## Maximum shift of a host atom and outward shift of the neighbours of point defects in crystals that contain selenium

We report here the maximum shift of a host atom and outward shift of the neighbours of 10 point defects in crystals that contain selenium, each calculated with PET-MAD-S 1.6 in UPET 0.3.1.

```
crystal    crystal structure                                                              defect  max. shift of a host atom (Å)  mean outward shift of neighbours (Å)
BiSbSe3                    –         Se vacancy (next to 3 Bi and 3 Sb), sheet, cell of 34 atoms                          0.481                                -0.104
ZrSnSe2S2                 Cc                           S vacancy (3-fold site), cell of 23 atoms                          0.443                                 0.169
SnPb4Se5                R-3m                          Se vacancy (site 1 of 3), cell of 29 atoms                          0.321                                -0.038
Cd3TeSeS                P3m1                                  Te-on-S antisite, cell of 24 atoms                          0.312                                 0.194
Rb2Li2SeS             P2_1/m                                        Se vacancy, cell of 23 atoms                          0.247                                 0.200
Ta4SeS3N4               I4mm                                         N vacancy, cell of 23 atoms                          0.145                                 0.060
MgCdSeS                 P3m1                                  S-on-Se antisite, cell of 36 atoms                          0.113                                -0.084
YSe                   I4/mmm  Y vacancy, −2% biaxial strain in the (001) plane, cell of 31 atoms                          0.110                                -0.087
Pb2SeS                  R-3m                                  Se-on-S antisite, cell of 28 atoms                          0.059                                 0.058
ZnAlGaSe4                I-4                                 Ga-on-Al antisite, cell of 35 atoms                          0.028                                 0.020
```

The maximum shift of a host atom and the outward shift of the neighbours do not appear to be related in any systematic way here. Of all entries, the Se vacancy in Rb2Li2SeS has the largest outward shift of the neighbours (0.200 Å) and the Se vacancy in BiSbSe3 the smallest (-0.104 Å).